Calculated Poisson's ratio and Young's modulus of crystals that contain gold

For 9 crystals that contain gold, we calculated the Poisson's ratio and Young's modulus with PET-OMat-S, using UPET 0.3.1. The results are collected in the table below.

| crystal | structure | Poisson's ratio | Young's modulus (GPa) |
|---|---|---|---|
| AuRuGe2 | Pmn2_1 | 0.330 | 129.4 |
| CoAu | P4/mmm | 0.358 | 129.2 |
| Cu4AuPd3 | Pmm2 | 0.361 | 125.8 |
| LaAlGaAu3 | P2/m | 0.337 | 95.1 |
| Au4AsP5 | Cm | 0.339 | 77.4 |
| CoCu2AuSn4 | P3m1 | 0.350 | 75.7 |
| AuPdGe2 | Pmn2_1 | 0.387 | 66.3 |
| Ni2AuSn | Heusler | 0.429 | 62.4 |
| Ga4Au | Ccce | 0.395 | 37.0 |

At the top of the range in Poisson's ratio sits Ni2AuSn with 0.429, and at the bottom AuRuGe2 with 0.330. In most cases, the crystal with the higher Poisson's ratio has the lower Young's modulus. Compare CoAu and LaAlGaAu3: CoAu has a higher Poisson's ratio, 0.358 against 0.337, and still its Young's modulus of 129.2 GPa is higher than the 95.1 GPa of LaAlGaAu3.